For 17 crystals of space group R3, we calculated the band gaps with WC, using GPAW. The results are collected in the table below. The crystal structures had been relaxed with r2SCAN before these calculations. The mean atomic mass listed alongside is simply derived from each formula.

```
crystal        band gap (eV)  mean atomic mass (u)
CuAuSn2                0.000                   124
Cu3Au2PdSn6            0.000                   117
Cu3AuPd2Sn6            0.000                   109
Ru4Si3Ge               0.166                    70
TiAl9Ni2Pt3            0.000                    66
Ti2Al9NiPt3            0.000                    66
Ta2VMoO6               0.000                    60
Al2Se3                 0.930                    58
AlIn5N6                0.223                    57
InCuSn2O6              0.000                    51
Ga2InN3                0.826                    49
Na2TaNbO6              2.796                    42
ScGa2InO6              2.750                    40
AlGa5N6                2.313                    38
NaLiNb2O6              3.268                    31
Ti3Cu2P6TeO24          0.605                    27
ScAl2GaO6              4.608                    26
```

Crystals with a higher mean atomic mass mostly show a smaller band gap, although not every pair need follow this. One exception is given by Ru4Si3Ge and InCuSn2O6: the mean atomic mass is higher for Ru4Si3Ge (70 u) than for InCuSn2O6 (51 u), while the band gap is larger for Ru4Si3Ge (0.166 eV) than for InCuSn2O6 (0.000 eV).